Listed below are the formation energy, band gap on the k-point mesh and maximum atomic spin moment of 17 crystals that contain fluorine, as obtained from calculations at the PBE+U level with VASP 6.6.1. Gaps under 0.1 eV are given as zero.

| crystal | formation energy (eV/atom) | gap on the k-point mesh (eV) | max. spin moment of an atom (μB) |
|---|---|---|---|
| VReO3F2 (Cmcm) | −2.37 | 0.0 | 2.52 |
| Ta2Fe2O6F (Imma) | −2.55 | 0.0 | 3.79 |
| NbVO2F3 (P-1) | −3.08 | 0.4 | 1.89 |
| Sr2CrOF6 (Cc) | −3.52 | 0.7 | 2.28 |
| Cr2SeO4F2 (C2/c) | −1.86 | 1.2 | 3.75 |
| Mn2HgF6 (P4_2/mnm) | −2.54 | 1.5 | 4.67 |
| Rb2NaCoF6 (I4/mmm) | −2.79 | 2.2 | 3.27 |
| KVTl2F6 (P-1) | −2.77 | 2.5 | 1.89 |
| MnTlSnF7 (Cmcm) | −2.74 | 3.2 | 4.68 |
| Ca3FeO4F (I4/mcm) | −2.97 | 3.3 | 4.14 |
| KCrNiF6 (Imma) | −2.85 | 3.8 | 2.90 |
| K2CrF5 (C2/m) | −3.13 | 4.1 | 2.90 |
| LiMgCrF6 (P321) | −3.37 | 4.2 | 2.92 |
| NaYNi2F8 (I422) | −3.10 | 4.3 | 1.84 |
| Sr2Mg2MnF10 (C2/m) | −3.77 | 4.5 | 4.67 |
| NaMnBe3F9 (P-6c2) | −3.37 | 5.0 | 4.70 |
| CsNa2Ni2F7 (I4/mmm) | −2.63 | 5.3 | 1.82 |

The data do not indicate a systematic dependence of the maximum atomic spin moment on the band gap on the k-point mesh. Of all entries, NaMnBe3F9 has the largest maximum atomic spin moment and CsNa2Ni2F7 the smallest maximum atomic spin moment, at 4.70 μB and 1.82 μB respectively.